### Elastic constant C11, volume per atom, bulk modulus and maximum zone-centre phonon frequency without LO shift of crystals of space group I-4m2

Using UPET with PET-OMat-S, we calculated the elastic constant C11, volume per atom, bulk modulus and maximum zone-centre phonon frequency without LO shift for 18 crystals of space group I-4m2. The table shows what came out.

```
crystal    C11 (GPa)  volume per atom (Å³)  bulk modulus (GPa)  max. phonon at Γ, no LO shift (cm⁻¹)
TiSi4C5       422.57                 11.05               192.2                                   865
TiMoC         399.29                 12.97               189.3                                   720
Be4CdSe5      123.75                 19.48                65.5                                   568
ZrPtRuSi2     290.78                 15.84               186.3                                   532
NbNiRuSi2     244.78                 14.05               189.3                                   516
GeSn3C2       120.93                 20.39                77.1                                   498
Y2MoGeS8       81.11                 25.29                49.2                                   491
In5As2N3      124.35                 20.79                79.5                                   440
NbAl2Ni       186.44                 14.82               134.8                                   365
CaCoNiSi2     174.10                 15.14               104.4                                   360
Fe2CoNi       196.65                 11.29               162.8                                   296
CoNiCu2       218.47                 11.28               172.5                                   271
LaMnCoGe2     157.97                 18.03                93.2                                   270
Hg5SeS4        75.27                 27.73                47.0                                   247
LaCoAgGe2     143.59                 19.44                90.0                                   218
Ni2AuPd       183.74                 13.78               170.6                                   216
CoNiPt2       244.07                 13.41               186.0                                   200
Hg5TeSe4       64.02                 32.02                38.8                                   149
```

TiSi4C5 has the highest elastic constant C11 here, 422.57 GPa, while Hg5TeSe4 has the lowest elastic constant C11, 64.02 GPa. Crystals with a higher elastic constant C11 mostly have a higher bulk modulus as well. Not every pair fits. Be4CdSe5 has an elastic constant C11 of 123.75 GPa and GeSn3C2 one of 120.93 GPa, so the elastic constant C11 of Be4CdSe5 is higher, but the bulk modulus of Be4CdSe5 is lower: 65.5 GPa, compared with 77.1 GPa for GeSn3C2. Taking only the 3 crystals that contain carbon, we get a mean elastic constant C11 of 314.26 GPa. The other crystals give 167.27 GPa.